Calculated extinction coefficient at 193 nm, onset of strong absorption and refractive index at 193 nm for crystals of three elements

Calculations with MVS in VASP 6.6.1 were carried out for 6 crystals of three elements, and the resulting extinction coefficient at 193 nm, onset of strong absorption and refractive index at 193 nm are collected in the table. The structures used were not relaxed with the present method but had been relaxed earlier with r2SCAN+rVV10. Unlike the other columns, the mean atomic mass is taken from the formula rather than from the calculations.

| crystal | structure | extinction coefficient at 193 nm | onset of absorption above 10 per μm (eV) | refractive index at 193 nm | mean atomic mass (u) |
|---|---|---|---|---|---|
| PdGeTe3 | C2/m | 1.9 | 1.54 | 1.8 | 112.37 |
| PdGeS3 | C2/m | 1.4 | 2.08 | 2.4 | 55.05 |
| GePb5O8 | P-1 | 1.2 | 3.11 | 1.9 | 88.33 |
| SnPb5O8 | P-1 | 1.3 | 3.31 | 1.7 | 91.62 |
| GeSnO3 | R-3 | 0.7 | 3.61 | 1.8 | 47.87 |
| PdGeO3 | C2/m | 1.2 | 4.18 | 1.6 | 45.41 |

Of all entries, PdGeS3 has the highest refractive index at 193 nm, at 2.4, while PdGeO3 has the lowest refractive index at 193 nm, at 1.6. Where a crystal has a higher refractive index at 193 nm than another, its onset of strong absorption is in most cases lower. Exceptions exist, such as GePb5O8 compared with PdGeTe3. The refractive index at 193 nm of GePb5O8 (1.9) is higher than that of PdGeTe3 (1.8), but its onset of strong absorption (3.11 eV) is higher than 1.54 eV.